Calculated mean nearest-neighbour distance and surface energy (method SevenNet-0, code SevenNet 0.13.0) are tabulated for 14 films with (010) faces.

| crystal | crystal structure | film | mean nearest-neighbour distance (Å) | surface energy (J/m²) |
|---|---|---|---|---|
| ZrHfTiN3(010) | Imm2 | 4.5 Å | 2.04 | 1.29 |
| YSc2N3(010) | Immm | 9.4 Å | 2.27 | 1.11 |
| AlGaAsP(010) | Cm | 17.7 Å | 2.39 | 0.67 |
| Mg2SeS(010) | Pmmn | 16.0 Å | 2.62 | 0.27 |
| CoCuSiGe(010) | Pmn2_1 | 5.6 Å | 2.36 | 1.24 |
| ZrHfO4(010) | P2_1/m | 7.2 Å | 2.04 | 0.94 |
| W2Si3Ge(010) | Cmmm | 7.9 Å | 2.59 | 0.89 |
| In2SiSnO7(010) | Cm | 4.4 Å | 1.86 | 1.08 |
| MgZnO2(010) | C2/m | 6.1 Å | 2.01 | 1.71 |
| VNiPt(010) | Imm2 | 7.3 Å | 2.51 | 2.15 |
| Pb5Te3Se2(010) | C2/m | 12.6 Å | 3.03 | 0.12 |
| Al6CoNiRu4(010) | Cmmm | 18.5 Å | 2.50 | 2.09 |
| HfTiSi2(010) | Pmc2_1 | 10.3 Å | 2.52 | 2.12 |
| Zr2SiGe(010) | Pmn2_1 | 21.0 Å | 2.66 | 1.84 |

In the table, In2SiSnO7(010) has the smallest mean nearest-neighbour distance, 1.86 Å, and Pb5Te3Se2(010) the largest, 3.03 Å. No systematic dependence of the mean nearest-neighbour distance on the surface energy is apparent.